Listed here are 11 tin-doped crystals with their distance to the site's neighbours, change in volume per atom and substitution energy, all calculated at the r2SCAN level using VASP.

| crystal | crystal structure | defect | mean distance to neighbours (Å) | change in volume (%) | substitution energy (eV) |
|---|---|---|---|---|---|
| Al2InP3 | P3m1 | Sn-doped, cell of 24 atoms | 2.5698 | 2.1 | 2.23 |
| SiGe2 | I-4m2 | Sn-doped, cell of 30 atoms | 2.5843 | 1.6 | 0.34 |
| SiGe | R-3m | Sn-doped, cell of 32 atoms | 2.5491 | 1.5 | 0.52 |
| CaSi2 | R-3m | Sn-doped, cell of 24 atoms | 2.5649 | 3.1 | 0.52 |
| TiSb2 | I4/mcm | Sn-doped, cell of 24 atoms | 2.9487 | -0.1 | 0.28 |
| In2SbAs | R3m | Sn-doped, cell of 28 atoms | 2.7664 | -0.1 | 1.00 |
| Al2Ga4As3P3 | Pm | Sn-doped, cell of 24 atoms | 2.5754 | 3.2 | 2.56 |
| NbPO5 | P4/nmm | Sn-doped, cell of 28 atoms | 2.0299 | 0.2 | 6.78 |
| Zr5Pb3 | P6_3/mcm | Sn-doped, cell of 32 atoms | 3.1110 | -0.3 | -0.68 |
| Al10WMo | P312 | Sn-doped, cell of 36 atoms | 2.8469 | 1.6 | 1.54 |
| Nb2GaC | P6_3/mmc | Sn-doped, cell of 32 atoms | 3.0161 | 1.2 | 0.49 |

In most cases a crystal with a larger distance to the site's neighbours has a lower substitution energy. Not every pair fits. Sn-doped Al2Ga4As3P3 has a distance to the site's neighbours of 2.5754 Å and Sn-doped SiGe one of 2.5491 Å, yet the substitution energy of Sn-doped Al2Ga4As3P3 (2.56 eV) is higher than that of Sn-doped SiGe (0.52 eV).

The defects are neutral, and their energies are for atoms exchanged with the pure elements.